Mean nearest-neighbour distance, ionisation energy, band gap and electron affinity were calculated for 6 films with (101) faces with r2SCAN+D3(BJ)-ATM in the unnamed plane-wave code and are collected below.

| crystal | crystal structure | film | mean nearest-neighbour distance (Å) | ionisation energy (eV) | band gap (eV) | electron affinity (eV) |
|---|---|---|---|---|---|---|
| BiVO4(101) | I4_1/a | 4.7 Å | 1.7721 | 6.89 | 3.5 | 3.399 |
| GeO2(101) | rutile | 12.1 Å | 1.8196 | 7.68 | 2.5 | 5.224 |
| TiO2(101) | I4_1/amd | 14.0 Å | 1.8707 | 7.75 | 2.8 | 4.981 |
| HfO2(101) | P4_2/nmc | 5.8 Å | 2.0824 | 6.89 | 4.8 | 2.131 |
| ZrSO(101) | P4/nmm | 9.3 Å | 2.2700 | 5.57 | 1.6 | 3.940 |
| SrCu2S2(101) | I4/mmm | 10.7 Å | 2.4397 | 4.53 | 1.0 | 3.498 |

Of all entries, TiO2(101) has the highest ionisation energy and SrCu2S2(101) the lowest (7.75 eV and 4.53 eV). Crystals with a higher ionisation energy mostly have a smaller mean nearest-neighbour distance. Exception: TiO2(101) has the higher ionisation energy (7.75 eV vs 6.89 eV for BiVO4(101)), but its mean nearest-neighbour distance is larger (1.8707 Å vs 1.7721 Å).